### Calculated phonon-limited resistivity at 300 K and product of resistivity and mean free path of crystals of space group I4/mmm that contain tungsten

The table below lists the phonon-limited resistivity at 300 K and product of resistivity and mean free path of 9 crystals of space group I4/mmm that contain tungsten, calculated with r2SCAN in the unnamed plane-wave code.

```
crystal	resistivity from phonons at 300 K (μΩ cm)	resistivity × mean free path (×10⁻¹⁶ Ω m²)
NbW2	4	9.7
TaW2	4	10.2
VW2	5	8.3
W2Mo	6	8.0
WMo2	6	7.1
W2Mo3	6	7.5
Ta3W2	10	6.5
Pt3W	18	9.5
WGe2	28	38.5
```

The product of resistivity and mean free path does not follow the phonon-limited resistivity at 300 K in any clear way in this set.